Crystals of three elements: minimum optical phonon frequency and volume per atom

For 6 crystals of three elements we have calculated the minimum optical phonon frequency and volume per atom with r2SCAN+rVV10, using VASP 6.6.1, and the results are collected in the following table. The mean atomic mass needs no calculation of this kind, since the formula determines it.

\begin{tabular}{lrrr}
\hline
crystal & mean atomic mass (u) & min. optical phonon at Γ (cm⁻¹) & volume per atom (Å³) \\
\hline
FeH2O2 (P-3m1) & 17.97 & 281.06 & 8.02 \\
GeSnO4 (Cmmm) & 42.56 & 124.99 & 10.67 \\
HgAs2O6 (P-31m) & 49.60 & 104.39 & 11.44 \\
Al2PN (R3m) & 24.74 & 157.81 & 14.91 \\
CdSn3O4 (P4mm) & 66.57 & 16.04 & 17.21 \\
BSbAs2 (P-3m1) & 70.60 & -28.70 & 19.72 \\
\hline
\end{tabular}

In this table the minimum optical phonon frequency and the mean atomic mass put the crystals in precisely opposite orders. A minus sign in front of a phonon frequency in this table marks it as imaginary, and an imaginary frequency shows that this form of the structure is not stable.